### Table of density of states near the Fermi level, work function and surface energy for films that contain lutetium

For 18 films that contain lutetium, the table reports the density of states near the Fermi level, work function and surface energy as calculated with PBE in VASP 6.6.1.

```
crystal,crystal structure,film,DOS within 0.2 eV of the Fermi level (states/eV per atom),work function (eV),surface energy (J/m²)
LuBi(001),rock salt,15.6 Å,0.134,4.0,0.480
Li2LuMg(110),Heusler,7.5 Å,1.146,3.3,0.755
LuRuS2(11-20),R-3m,3.9 Å,0.977,4.0,0.772
LuInAu2(110),Heusler,4.9 Å,0.541,4.1,0.789
Lu2Al2InAs(010),Amm2,6.3 Å,0.501,4.0,0.847
LuH2(111),fluorite,8.7 Å,0.140,3.0,0.847
LuScBiSb(11-20),R3m,8.6 Å,0.297,4.0,0.925
Li2LuIn(110),Heusler,9.6 Å,0.652,3.2,0.929
LuGa3(111),Cu3Au type,7.3 Å,0.530,4.1,0.944
LuAu(110),CsCl type,15.0 Å,0.626,3.6,1.040
LuAuGe(11-20),P6_3mc,4.4 Å,0.413,4.2,1.104
LuInCu2(110),Heusler,4.6 Å,0.582,3.7,1.168
LuAuSn(110),half-Heusler,7.1 Å,0.954,4.2,1.175
LuZrSb(100),I4/mmm,4.3 Å,1.526,3.7,1.301
LuMnCoSi2(100),I-4m2,7.7 Å,0.893,4.2,2.015
LuRu2Si2(100),I4/mmm,8.3 Å,0.685,4.5,2.200
LuNi2B2C(100),I4/mmm,8.7 Å,0.571,4.3,2.241
LuRuB4(010),Pbam,17.1 Å,0.250,4.5,2.895
```

LuZrSb(100) shows the highest density of states near the Fermi level in the table, at 1.526 states/eV per atom, while LuBi(001) shows the lowest density of states near the Fermi level, at 0.134 states/eV per atom. The table reveals no clear link between the surface energy and the density of states near the Fermi level.